Table of maximum shift of a host atom, gap between filled and empty levels and outward shift of the neighbours: point defects in crystals that contain hafnium

For this sheet I ran PBEsol calculations in VASP on 8 point defects in crystals that contain hafnium. The table gives the resulting maximum shift of a host atom, gap between filled and empty levels and outward shift of the neighbours.

```
crystal,crystal structure,defect,max. shift of a host atom (Å),gap between filled and empty levels (eV),mean outward shift of neighbours (Å)
Hf3Si3N8,R3,"Si-on-Hf antisite, cell of 28 atoms",0.4,2.4,-0.22
HfPtSi,Pnma,"Si vacancy, cell of 23 atoms",0.2,0.0,-0.07
ZrHfN2F2,P-4m2,"F vacancy, cell of 23 atoms",0.1,0.3,-0.04
RbHf2GaO6,P4/mmm,"Ga-on-Hf antisite, cell of 30 atoms",0.1,0.0,-0.04
Mg4HfTiO8,P222_1,"O vacancy (site 1 of 4), cell of 27 atoms",0.1,0.8,-0.01
Zr2HfSiO8,I-4,"Zr vacancy (4-fold site), cell of 23 atoms",0.3,0.1,0.04
HfTi2GeO8,Cmm2,"O vacancy (site 1 of 4), cell of 23 atoms",0.4,0.8,0.09
ZrHfTi2O8,P2,"Ti vacancy (site 2 of 2), cell of 23 atoms",0.7,0.0,0.33
```

Sorting the crystals by outward shift of the neighbours does not bring their gap between filled and empty levels into any recognisable order.